### Calculated values of electron affinity and minimum direct gap across films that contain lead

The table below lists the electron affinity and minimum direct gap of 7 films that contain lead, calculated with r2SCAN+rVV10 in VASP 6.6.1. All structures were first relaxed with r2SCAN and then used unchanged in the calculations.

\begin{tabular}{lrrrr}
\hline
crystal & crystal structure & film & electron affinity (eV) & minimum direct gap (eV) \\
\hline
Sn4PbSe5(100) & I4/mmm & 8.5 Å & 3.7 & 0.992 \\
MgPbS2(010) & Pmmn & 17.1 Å & 3.0 & 2.079 \\
SnPb2Se3(100) & I4/mmm & 4.3 Å & 3.4 & 1.639 \\
PbSe(110) & rock salt & 8.8 Å & 3.5 & 1.442 \\
PbTe(110) & rock salt & 13.7 Å & 3.9 & 1.115 \\
PbF2(001) & Pnma & 15.3 Å & 1.7 & 5.067 \\
CdPbSeS(11-20) & P3m1 & 8.1 Å & 3.9 & 1.778 \\
\hline
\end{tabular}

On the whole, the minimum direct gap tends to fall as the electron affinity rises. The tendency does not hold for CdPbSeS(11-20) and PbSe(110). The electron affinity is 3.9 eV for CdPbSeS(11-20) and 3.5 eV for PbSe(110), while the minimum direct gap is 1.778 eV and 1.442 eV respectively, so the minimum direct gap of CdPbSeS(11-20) is larger.